### Crystals that contain antimony: elastic constant C11, formation energy and transverse speed of sound

The table below lists the elastic constant C11, formation energy and transverse speed of sound of 12 crystals that contain antimony, all calculated with PET-OMat-S+D3(BJ) in UPET 0.3.1.

| crystal | structure | C11 (GPa) | formation energy (eV/atom) | transverse speed of sound (km/s) |
|---|---|---|---|---|
| Bi3Sb5 | R3m | 72.7 | 0.0233 | 1.561 |
| GaInSb2 | P3m1 | 71.0 | −0.0348 | 1.918 |
| InAlSb2 | P3m1 | 76.5 | −0.0260 | 2.017 |
| AlIn3Sb3As | R3m | 82.3 | −0.0656 | 2.027 |
| Ga5InSb6 | P3m1 | 82.6 | −0.0621 | 2.121 |
| Ga4In4Sb4AsP3 | P3m1 | 93.7 | −0.1380 | 2.266 |
| Ga2SbAs | P3m1 | 101.0 | −0.1518 | 2.368 |
| Ga7Sb3As4 | R3m | 104.4 | −0.1741 | 2.454 |
| InBSbP | P3m1 | 126.5 | 0.1468 | 2.778 |
| CaLiSb | P4/nmm | 93.8 | −0.9753 | 2.784 |
| Al7Sb3As4 | R3m | 110.7 | −0.2230 | 2.869 |
| ZrTiCo2Sb2 | P-4m2 | 254.9 | −0.7404 | 3.209 |

On the whole, the transverse speed of sound is lower where the formation energy is higher, although this is a tendency and not a strict rule. One exception: InBSbP has a higher formation energy than AlIn3Sb3As (0.1468 eV/atom against −0.0656 eV/atom), while its transverse speed of sound is higher (2.778 km/s against 2.027 km/s). Of the crystals in the table, 6 contain indium. Their mean formation energy is −0.0300 eV/atom, while that of the others is −0.3735 eV/atom.